### Maximum gap near the Fermi level and distance to the site's neighbours of selected point defects in crystals that contain barium

For 15 point defects in crystals that contain barium, the maximum gap near the Fermi level and distance to the site's neighbours given below were computed with VASP 6.6.1 at the r2SCAN level.

| crystal | crystal structure | defect | max. gap near the Fermi level (eV) | mean distance to neighbours (Å) |
|---|---|---|---|---|
| BaClF | P4/nmm | I-doped, cell of 24 atoms | 5.425 | 3.433 |
| BaWO4 | I4_1/a | Ca-doped, cell of 24 atoms | 4.908 | 2.599 |
| BaSrZr2O6 | Imm2 | 16.7% F | 4.131 | 2.261 |
| Ba2TiSnO6 | Fm-3m | Sc-doped, cell of 40 atoms | 3.372 | 2.085 |
| BaH2 | Pnma | Ca-doped, cell of 24 atoms | 3.105 | 2.642 |
| BaNaHfNbO6 | F-43m | Ta-doped, cell of 40 atoms | 2.971 | 1.994 |
| BaO2 | I4/mmm | K-doped, cell of 24 atoms | 2.760 | 2.815 |
| BaSrTi2O6 | Amm2 | Nb-doped, cell of 40 atoms | 2.283 | 1.987 |
| Ba3Zr2O7 | I4/mmm | P-doped, cell of 24 atoms | 2.083 | 2.680 |
| BaS | rock salt | 25% La | 1.860 | 3.132 |
| Ba2HfTiO6 | Fm-3m | V-doped, cell of 40 atoms | 1.769 | 1.972 |
| BaZn2O3 | Immm | 25% In | 1.401 | 2.208 |
| Ba2ZrPbO6 | I4/m | 8.33% N | 0.930 | 2.189 |
| BaCdSbF | P4/nmm | 12.5% Te | 0.491 | 3.056 |
| BaAgAs | P6_3/mmc | S-doped, cell of 24 atoms | 0.232 | 2.760 |

The present results reveal no clear association between maximum gap near the Fermi level and distance to the site's neighbours. Among the crystals considered, I-doped BaClF has the largest distance to the site's neighbours (3.433 Å), while V-doped Ba2HfTiO6 has the smallest (1.972 Å). Crystals that contain oxygen, 10 in number, show a mean distance to the site's neighbours of 2.279 Å, whereas the others show a mean of 3.005 Å.